The table below lists the calculated distance to the site's neighbours, substitution energy and change in volume per atom of 16 point defects in crystals that contain nitrogen, obtained with PBEsol in VASP 6.6.1.

```json
[
  {"crystal": "Sc2InN3", "crystal structure": "Amm2", "defect": "Zn-doped, cell of 24 atoms", "mean distance to neighbours (Å)": 2.15, "substitution energy (eV)": 0.84, "change in volume (%)": -1.91},
  {"crystal": "YSc2AlN4", "crystal structure": "P2/m", "defect": "Zr-doped, cell of 32 atoms", "mean distance to neighbours (Å)": 2.21, "substitution energy (eV)": -1.13, "change in volume (%)": -1.67},
  {"crystal": "ZrTi2N3", "crystal structure": "P-3m1", "defect": "Mo-doped, cell of 24 atoms", "mean distance to neighbours (Å)": 2.22, "substitution energy (eV)": 2.75, "change in volume (%)": -1.62},
  {"crystal": "Zr2HfN3", "crystal structure": "P-3m1", "defect": "Ta-doped, cell of 24 atoms", "mean distance to neighbours (Å)": 2.23, "substitution energy (eV)": 1.76, "change in volume (%)": -1.09},
  {"crystal": "LaTiNO2", "crystal structure": "I2_12_12_1", "defect": "Y-doped, cell of 30 atoms", "mean distance to neighbours (Å)": 2.35, "substitution energy (eV)": 0.23, "change in volume (%)": -0.87},
  {"crystal": "TaMo3N4", "crystal structure": "P-6m2", "defect": "Ti-doped, cell of 32 atoms", "mean distance to neighbours (Å)": 2.16, "substitution energy (eV)": -1.10, "change in volume (%)": -0.82},
  {"crystal": "Ta2NbN3", "crystal structure": "P-62m", "defect": "W-doped, cell of 36 atoms", "mean distance to neighbours (Å)": 2.13, "substitution energy (eV)": 2.50, "change in volume (%)": -0.32},
  {"crystal": "Y2ScGaN4", "crystal structure": "R-3m", "defect": "Ca-doped, cell of 32 atoms", "mean distance to neighbours (Å)": 2.41, "substitution energy (eV)": 2.38, "change in volume (%)": -0.05},
  {"crystal": "TaNb4N5", "crystal structure": "P-6m2", "defect": "C-doped, cell of 40 atoms", "mean distance to neighbours (Å)": 2.21, "substitution energy (eV)": 1.92, "change in volume (%)": 0.20},
  {"crystal": "ScInN2", "crystal structure": "P4/mmm", "defect": "C-doped, cell of 32 atoms", "mean distance to neighbours (Å)": 2.29, "substitution energy (eV)": 3.62, "change in volume (%)": 0.51},
  {"crystal": "Ti3Zn3N", "crystal structure": "Fd-3m", "defect": "C-doped, cell of 28 atoms", "mean distance to neighbours (Å)": 2.12, "substitution energy (eV)": 2.20, "change in volume (%)": 0.61},
  {"crystal": "Ti8N5", "crystal structure": "P-4m2", "defect": "C-doped, cell of 26 atoms", "mean distance to neighbours (Å)": 2.10, "substitution energy (eV)": 2.21, "change in volume (%)": 0.77},
  {"crystal": "ZrTi2CN2", "crystal structure": "I4mm", "defect": "B-doped, cell of 30 atoms", "mean distance to neighbours (Å)": 2.24, "substitution energy (eV)": 3.61, "change in volume (%)": 1.31},
  {"crystal": "Al2Ga3InN6", "crystal structure": "P3m1", "defect": "Hg-doped, cell of 48 atoms", "mean distance to neighbours (Å)": 2.20, "substitution energy (eV)": 4.71, "change in volume (%)": 1.51},
  {"crystal": "GaNO4", "crystal structure": "I-4", "defect": "Cd-doped, cell of 24 atoms", "mean distance to neighbours (Å)": 2.16, "substitution energy (eV)": 3.21, "change in volume (%)": 4.65},
  {"crystal": "B4PN3", "crystal structure": "Cm", "defect": "Si-doped, cell of 40 atoms", "mean distance to neighbours (Å)": 1.88, "substitution energy (eV)": 7.03, "change in volume (%)": 5.42}
]
```

Of all entries, Si-doped B4PN3 shows the highest substitution energy, 7.03 eV, and Zr-doped YSc2AlN4 the lowest, -1.13 eV. The change in volume per atom and the substitution energy tend to rise together, with a larger change in volume per atom generally accompanied by a higher substitution energy. C-doped TaNb4N5 does not fit this tendency: its change in volume per atom is larger than that of Mo-doped ZrTi2N3 (0.20 % against -1.62 %), yet its substitution energy is lower (1.92 eV against 2.75 eV).

Each defect is treated as neutral, and its energy is for atoms exchanged with the pure elements.